**Computed change in volume per atom and distance to the site's neighbours of selected silver-doped crystals**

This table collects calculated change in volume per atom and distance to the site's neighbours for 10 silver-doped crystals. All values come from r2SCAN+D3(BJ) calculations carried out in the unnamed plane-wave code.

```
crystal  crystal structure                      defect  change in volume (%)  mean distance to neighbours (Å)
TiO2              I4_1/amd  Ag-doped, cell of 30 atoms                   2.0                            2.037
ZrO2                Pca2_1  Ag-doped, cell of 24 atoms                   0.0                            2.235
GaP            zinc blende  Ag-doped, cell of 54 atoms                   0.3                            2.423
ZnGa2S4              P-42m  Ag-doped, cell of 28 atoms                   1.7                            2.461
GaSe                 P-6m2  Ag-doped, cell of 32 atoms                  -0.5                            2.521
SnS2                P6_3mc  Ag-doped, cell of 24 atoms                  -1.5                            2.527
WS2               P6_3/mmc  Ag-doped, cell of 24 atoms                   2.3                            2.533
As2Te3                R-3m  Ag-doped, cell of 35 atoms                  -2.1                            2.773
Sb2Te3                R-3m  Ag-doped, cell of 35 atoms                  -2.1                            3.024
Y                      fcc  Ag-doped, cell of 27 atoms                  -2.3                            3.505
```

The distance to the site's neighbours is largest for Ag-doped Y and smallest for Ag-doped TiO2, the two values being 3.505 Å and 2.037 Å. A larger change in volume per atom generally goes with a smaller distance to the site's neighbours in this table, with some exceptions. One exception is Ag-doped WS2: its change in volume per atom of 2.3 % is larger than the 0.0 % of Ag-doped ZrO2, but its distance to the site's neighbours, 2.533 Å, is larger than that of Ag-doped ZrO2, 2.235 Å.